For 9 crystals that contain selenium, the density and band gap were calculated with r2SCAN using VASP, and the results are collected in the table.

```
crystal     structure  density (g/cm³)  band gap (eV)
Cd2PbSe3        P-3m1            7.389           0.42
Cd7Te3Se3S         Cm            6.791           0.00
TeSe3            R-3c            6.032           0.00
In2SnSe4        I-4m2            5.978           0.00
GaCuSeO          P3m1            5.568           0.00
Zn5Te3Se2          Cm            5.518           1.59
Cs4Te3Se3          P1            4.529           1.00
Na4SeS         P4/mmm            2.316           2.86
KNaH2SeS           Pm            2.163           3.21
```

Across the table, the band gap was generally smaller for crystals whose density was higher. Comparing Cd2PbSe3 with In2SnSe4 went against the tendency: the density of Cd2PbSe3 was higher (7.389 g/cm³ against 5.978 g/cm³), yet its band gap was larger (0.42 eV against 0.00 eV). For GaCuSeO and Zn5Te3Se2, the density was almost the same (5.568 g/cm³ and 5.518 g/cm³), while the band gap was clearly different (0.00 eV and 1.59 eV). In this set, the density was highest for Cd2PbSe3, with 7.389 g/cm³, and lowest for KNaH2SeS, with 2.163 g/cm³.